## Crystals of space group P-1: volume per atom and density

This table contains calculated volume per atom and density for 8 crystals of space group P-1. Method: PBEsol. Program: the unnamed code. The mean atomic mass follows directly from the formula of each crystal and is not a result of the calculations.

| crystal | mean atomic mass (u) | volume per atom (Å³) | density (g/cm³) |
|---|---|---|---|
| Rb | 85.47 | 93.94 | 1.5 |
| Se | 78.97 | 30.39 | 4.3 |
| Nb | 92.91 | 17.52 | 8.8 |
| Ru | 101.07 | 13.15 | 12.8 |
| YAl3N4 | 28.23 | 11.75 | 4.0 |
| CuWO4 | 51.90 | 11.02 | 7.8 |
| C | 12.01 | 9.42 | 2.1 |
| BH8C2N | 4.74 | 8.63 | 0.9 |

Where the mean atomic mass is higher, the volume per atom is mostly larger as well. An exception is Ru: its mean atomic mass is higher than that of Rb (101.07 u against 85.47 u), but its volume per atom is smaller (13.15 Å³ against 93.94 Å³). The largest volume per atom in the table belongs to Rb (93.94 Å³), the smallest volume per atom to BH8C2N (8.63 Å³).